Notes on density and volume per atom of crystals of three elements

This table holds the density and volume per atom of 13 crystals of three elements, calculated with PBE in VASP 6.6.1. The mean atomic mass column comes straight from the formula, not from the calculations.

| crystal | density (g/cm³) | volume per atom (Å³) | mean atomic mass (u) |
|---|---|---|---|
| Mg3BeS (R3) | 1.72 | 21.99 | 22.80 |
| AlB3P4 (I-42m) | 2.76 | 13.80 | 22.91 |
| KSc3Si4 (Im-3m) | 2.99 | 19.85 | 35.79 |
| PrYSe3 (C2/m) | 4.18 | 37.08 | 93.35 |
| Ga3P2N (I-4m2) | 4.51 | 17.48 | 47.52 |
| MgCd2Se3 (P3m1) | 4.66 | 28.86 | 81.01 |
| GaIn3As4 (C2) | 5.27 | 28.13 | 89.23 |
| LaYO (P-6m2) | 5.40 | 24.99 | 81.27 |
| CaRu2O4 (P1) | 5.96 | 12.18 | 43.74 |
| LuY2N3 (P-4m2) | 6.46 | 16.92 | 65.80 |
| LuSeBr (P-6m2) | 7.42 | 24.89 | 111.28 |
| Pb5Te2Se3 (I4/mmm) | 7.86 | 32.29 | 152.81 |
| HfTaN3 (R3c) | 10.95 | 12.18 | 80.29 |

For MgCd2Se3 I get a mean atomic mass of 81.01 u and for HfTaN3 one of 80.29 u, so nearly the same. Their volumes per atom, 28.86 Å³ and 12.18 Å³, are clearly apart. On the whole, the volume per atom is larger where the mean atomic mass is higher. HfTaN3 and Mg3BeS go against this. HfTaN3 has the higher mean atomic mass of the two, 80.29 u compared with 22.80 u, but its volume per atom, 12.18 Å³, is smaller than the 21.99 Å³ of Mg3BeS. Likewise, LuSeBr does not follow the trend when set against MgCd2Se3: with 111.28 u its mean atomic mass is higher than the 81.01 u of MgCd2Se3, and still its volume per atom is smaller (24.89 Å³ vs. 28.86 Å³).